Notes on crystals of four elements: density of states near the Fermi level, formation energy, volume per atom and density

The table below covers 12 crystals of four elements. Its columns give the density of states near the Fermi level, formation energy, volume per atom and density. None of these values was measured. They come from PBEsol calculations in Quantum ESPRESSO.

| crystal | DOS within 0.2 eV of the Fermi level (states/eV per atom) | formation energy (eV/atom) | volume per atom (Å³) | density (g/cm³) |
|---|---|---|---|---|
| BaSrTa2O6 (P4/mmm) | 0.24 | −2.98 | 13.260 | 8.6 |
| GaInAsN (Pmm2) | 0.24 | −0.02 | 18.603 | 6.1 |
| Zr4Al2CN (P-3m1) | 0.38 | −0.97 | 16.539 | 5.6 |
| ZrHf2CN2 (P-3m1) | 0.27 | −1.68 | 11.816 | 11.4 |
| HfNb2CN2 (Immm) | 0.41 | −1.25 | 11.008 | 10.2 |
| TiW2CN2 (P-6m2) | 0.25 | −0.91 | 9.930 | 12.7 |
| BaSrRh2O6 (P4/mmm) | 1.13 | −1.62 | 12.411 | 7.0 |
| Ni3PtSiGe (P3m1) | 0.55 | −0.44 | 11.882 | 11.0 |
| NiPd3Si2Ge2 (Pm) | 0.27 | −0.51 | 14.540 | 8.3 |
| CaScAgN2 (R3m) | 0.54 | −0.61 | 14.622 | 5.0 |
| V4AsC2Cl (P-6m2) | 0.84 | −0.61 | 11.668 | 6.0 |
| Li2NbBiSe6 (R-3) | 0.63 | −0.50 | 22.114 | 5.9 |

Compare the density with the volume per atom. On the whole, a higher density comes with a smaller volume per atom. Compare BaSrTa2O6 with V4AsC2Cl. The density is 8.6 g/cm³ for BaSrTa2O6 and 6.0 g/cm³ for V4AsC2Cl. By the tendency, you would expect the opposite of what we find: the volume per atom of BaSrTa2O6 is larger, 13.260 Å³ against 11.668 Å³. For BaSrTa2O6, each atom takes up more space than in V4AsC2Cl. Still, BaSrTa2O6 comes out denser. This is because its mean atomic mass, 68.3 u, is higher than the 42.3 u of V4AsC2Cl. Density is mean atomic mass over volume per atom, so this settles it. Also look at GaInAsN and CaScAgN2. With 6.1 g/cm³, GaInAsN has a higher density than CaScAgN2, which has 5.0 g/cm³. The volume per atom does not follow. It is 18.603 Å³ for GaInAsN and 14.622 Å³ for CaScAgN2. So the volume per atom of GaInAsN is larger. Compare mean atomic masses: 68.4 u for GaInAsN and 44.2 u for CaScAgN2. The heavier atoms of GaInAsN explain why it is denser than CaScAgN2, although its volume per atom is larger. Since density is mean atomic mass divided by volume per atom, nothing else is needed. The 5 crystals that contain carbon have a mean volume per atom of 12.192 Å³. For the others the mean is 15.347 Å³.